The following table presents calculated values of the effective electron mass and effective hole mass for 12 crystals of space group R-3 that contain oxygen. The calculations were performed in Quantum ESPRESSO with PBE. Unlike the other columns, the mean atomic mass is not calculated but is determined by the formula alone.

<table>
<tr><th>crystal</th><th>electron mass (mₑ)</th><th>hole mass (mₑ)</th><th>mean atomic mass (u)</th></tr>
<tr><td>GaInO3</td><td>0.17</td><td>1.814</td><td>46.5</td></tr>
<tr><td>ZnSnO3</td><td>0.18</td><td>2.889</td><td>46.4</td></tr>
<tr><td>MgSnO3</td><td>0.29</td><td>1.940</td><td>38.2</td></tr>
<tr><td>Li16Sb2N8O</td><td>0.43</td><td>0.835</td><td>17.9</td></tr>
<tr><td>ScInO3</td><td>0.44</td><td>1.894</td><td>41.6</td></tr>
<tr><td>TaNbAg2O6</td><td>0.46</td><td>1.951</td><td>58.6</td></tr>
<tr><td>Ba6Na2BiSbO12</td><td>0.73</td><td>2.481</td><td>63.3</td></tr>
<tr><td>Ca2LaFeO6</td><td>1.10</td><td>4.150</td><td>37.1</td></tr>
<tr><td>Na2Pb6BiSbO12</td><td>2.49</td><td>1.151</td><td>82.4</td></tr>
<tr><td>KTaO3</td><td>2.91</td><td>2.304</td><td>53.6</td></tr>
<tr><td>LiTaO3</td><td>2.94</td><td>1.783</td><td>47.2</td></tr>
<tr><td>ZrTiZn2O6</td><td>3.17</td><td>2.041</td><td>36.6</td></tr>
</table>

There is no evident relation in this table between the effective electron mass of a crystal and its mean atomic mass. Of the crystals in the table, ZrTiZn2O6 has the largest effective electron mass (3.17 mₑ) and GaInO3 the smallest (0.17 mₑ).